The table below gives the longitudinal speed of sound and lattice parameter a of 9 crystals of the Cu3Au type, all calculated with CHGNet 0.3.0 in the chgnet package.

| crystal | longitudinal speed of sound (km/s) | a (Å) |
|---|---|---|
| YIn3 | 2.774 | 4.6515 |
| MgAg3 | 3.080 | 4.1705 |
| InPt3 | 3.468 | 4.0507 |
| GaPt3 | 3.601 | 3.9463 |
| TmMg3 | 3.688 | 4.6320 |
| AlPt3 | 3.766 | 3.9249 |
| MgZr3 | 3.974 | 4.4854 |
| FeNi3 | 4.416 | 3.5223 |
| Ni3Sb | 5.074 | 3.7247 |

- The longitudinal speed of sound and the lattice parameter a mostly run opposite: where the longitudinal speed of sound is higher, the lattice parameter a tends to be smaller.
- MgZr3 and GaPt3 go against this. The longitudinal speed of sound of MgZr3 is higher (3.974 km/s against 3.601 km/s), but its lattice parameter a is larger (4.4854 Å against 3.9463 Å).
- Down one group, with the rest of the formula fixed, the longitudinal speed of sound falls at each step: AlPt3 3.766 km/s, GaPt3 3.601 km/s, InPt3 3.468 km/s.
- The longitudinal speed of sound ranges from 2.774 km/s for YIn3 to 5.074 km/s for Ni3Sb.